## Screening crystals of four elements by minimum direct gap, effective electron mass and effective hole mass

The table below lists the minimum direct gap, effective electron mass and effective hole mass of 17 crystals of four elements, calculated with r2SCAN in VASP. All calculations start from structures previously relaxed with PBEsol. Unlike the other columns, the mean atomic mass comes from the formula alone, not from the calculations.

```
crystal     structure  minimum direct gap (eV)  mean atomic mass (u)  electron mass (mₑ)  hole mass (mₑ)
Hg4Te2SeS          Cm                     1.44                   146                 0.5            1.20
Cd4Te2SeS          Pm                     0.61                   102                 0.1            0.25
Ge4SnTe4S         R3m                     0.50                    95                 0.1            0.06
GaCu2BTe4         I-4                     1.32                    90                 0.4            0.26
Ba2TaBiS6       Fm-3m                     1.41                    86                 0.6            0.60
AlGa6As4P3        R3m                     1.35                    60                 0.2            0.21
Hf2GeSnO8        Immm                     2.68                    56                 0.4            1.65
YScIn2N4         R-3m                     1.81                    52                 0.4            0.44
ScInCdO4          R3m                     1.73                    48                 0.3            2.14
BaHfAl2O6         R32                     3.79                    47                 0.6            1.08
Zn2Ga2CdO6        R3m                     0.70                    44                 0.2            1.00
NbVWO8             Cm                     2.21                    41                 0.8            2.15
ScBAsP            R3m                     1.00                    40                 0.5            0.52
ZnAl2SnN4          Pm                     1.22                    37                 0.2            0.60
CdGeH2O4           Pm                     2.10                    31                 0.3            1.55
AlGa2BN4           Cm                     3.24                    29                 0.3            0.72
MgZnAl4O8       F-43m                     5.22                    23                 0.4            1.12
```

The largest effective hole mass in the table, 2.15 mₑ, is found for NbVWO8. At the other end, Ge4SnTe4S has the smallest effective hole mass, 0.06 mₑ. Sorting the table by minimum direct gap shows the effective hole mass mostly increasing along with it.

The rule does not hold for every pair. Although YScIn2N4 has the larger minimum direct gap (1.81 eV, compared with 0.70 eV for Zn2Ga2CdO6), its effective hole mass of 0.44 mₑ is smaller than the 1.00 mₑ of Zn2Ga2CdO6. Mean effective hole mass: 1.53 mₑ for the 7 crystals that contain oxygen, 0.49 mₑ for all others.